## Films that contain oxygen: electron affinity, minimum direct gap and ionisation energy

The table lists electron affinity, minimum direct gap and ionisation energy for 9 films that contain oxygen. We compute every value with LDA, running GPAW. The structures we start from come out of an earlier relaxation with PBE, not with the method used here.

```
crystal,crystal structure,film,electron affinity (eV),minimum direct gap (eV),ionisation energy (eV)
SiO2(110),rutile,15.0 Å,4.4,3.8,8.218
VAlO4(100),I-4m2,5.5 Å,7.0,0.8,7.689
HfO2(100),P4_2/nmc,10.8 Å,2.5,3.8,6.201
Pb2O3(010),P2_1/c,5.8 Å,4.7,1.2,5.864
MgZnO2(11-20),R3m,8.2 Å,4.1,1.9,5.950
ZrHfO4(010),P2_1/m,3.6 Å,3.0,3.7,6.577
Ta2O5(010),–,"13 Å, O at the surface",5.0,2.0,5.952
ZnBeO2(11-20),P3m1,7.4 Å,4.0,2.4,6.387
Ga2O3(100),C2/m,18.2 Å,5.5,1.9,7.393
```

Minimum direct gap and electron affinity tend to pull in opposite directions here: a larger minimum direct gap usually comes with a smaller electron affinity. Compare SiO2(110) with ZnBeO2(11-20). With 3.8 eV against 2.4 eV, SiO2(110) has the larger minimum direct gap, yet its electron affinity of 4.4 eV comes out larger than the 4.0 eV we find for ZnBeO2(11-20). The electron affinity runs from 2.5 eV for HfO2(100) up to 7.0 eV for VAlO4(100).